## Table: volume per atom and density of crystals that contain gadolinium

Here are volume per atom and density for 8 crystals that contain gadolinium. None of these are measured. They were calculated with PET-OMat-S in UPET 0.3.1. Unlike the other columns, the mean atomic mass is not computed. The formula gives it.

```
crystal    structure  volume per atom (Å³)  mean atomic mass (u)  density (g/cm³)
GdB3O6          C2/c                 10.12                  28.6             4.69
LiGdHg2      Heusler                 23.10                 141.3            10.16
GdScO3          Pnma                 12.80                  50.0             6.49
GdScTe2         R-3m                 28.07                 114.4             6.76
LiGdSe2         R-3m                 23.93                  80.5             5.59
GdIr3     Cu3Au type                 16.90                 183.5            18.02
GdBi       rock salt                 33.06                 183.1             9.20
GdO      zinc blende                 19.45                  86.6             7.39
```

Sort the crystals by mean atomic mass. The density then mostly rises along the list. So a higher mean atomic mass tends to go with a higher density. GdScTe2 and GdO are one exception. The mean atomic mass of GdScTe2 is higher (114.4 u against 86.6 u). But its density is lower (6.76 g/cm³ against 7.39 g/cm³). GdScTe2 has the heavier atoms, yet it is the less dense of the two. Its atoms simply need more room, with 28.07 Å³ each against 19.45 Å³ in GdO. Since density is mean atomic mass over volume per atom, nothing else is needed to explain it. The density ranges from 4.69 g/cm³ for GdB3O6 to 18.02 g/cm³ for GdIr3.